The table lists the shear modulus, density, elastic constant C13 and elastic constant C44 of 15 crystals of space group P3m1, calculated with PET-MAD-S 1.6 in UPET.

<table>
<tr><th>crystal</th><th>shear modulus (GPa)</th><th>density (g/cm³)</th><th>C13 (GPa)</th><th>C44 (GPa)</th></tr>
<tr><td>LiInS2</td><td>16</td><td>3.375</td><td>19.49</td><td>11.42</td></tr>
<tr><td>La2Au2GeSn</td><td>31</td><td>9.409</td><td>48.16</td><td>35.34</td></tr>
<tr><td>LiGaS2</td><td>19</td><td>2.923</td><td>20.02</td><td>13.66</td></tr>
<tr><td>Zn6TeSe3S2</td><td>29</td><td>5.027</td><td>35.23</td><td>25.07</td></tr>
<tr><td>AlGa2PN2</td><td>72</td><td>4.574</td><td>94.78</td><td>69.53</td></tr>
<tr><td>Mg6TeSeS4</td><td>19</td><td>2.671</td><td>33.37</td><td>16.63</td></tr>
<tr><td>Ti3Mo3C2N4</td><td>172</td><td>6.987</td><td>221.09</td><td>205.42</td></tr>
<tr><td>ScAlBiN3</td><td>87</td><td>7.472</td><td>80.03</td><td>100.57</td></tr>
<tr><td>LiAlS2</td><td>21</td><td>2.057</td><td>20.01</td><td>14.22</td></tr>
<tr><td>Al2In4As5P</td><td>30</td><td>4.878</td><td>32.46</td><td>25.39</td></tr>
<tr><td>GaAlP2</td><td>49</td><td>3.224</td><td>34.90</td><td>40.29</td></tr>
<tr><td>Ga2SbAsN2</td><td>25</td><td>5.822</td><td>46.91</td><td>36.94</td></tr>
<tr><td>Ti3Al2WC2</td><td>117</td><td>6.182</td><td>87.20</td><td>130.55</td></tr>
<tr><td>Al2GaBSb4</td><td>34</td><td>4.881</td><td>26.95</td><td>28.73</td></tr>
<tr><td>Mg2CdTe2Se</td><td>15</td><td>4.331</td><td>26.88</td><td>12.94</td></tr>
</table>

The elastic constant C44 ranges from 11.42 GPa for LiInS2 to 205.42 GPa for Ti3Mo3C2N4. Crystals with a higher shear modulus mostly have a higher elastic constant C44 as well, though not without exception. Al2In4As5P has a higher shear modulus than Ga2SbAsN2 (30 GPa against 25 GPa), yet its elastic constant C44 is lower: 25.39 GPa against 36.94 GPa. For the 4 crystals that contain nitrogen, the mean elastic constant C44 comes to 103.11 GPa. The remaining crystals average 32.20 GPa. Calculations like these do not tell whether every listed crystal can be made. Some have never been made and exist only on paper.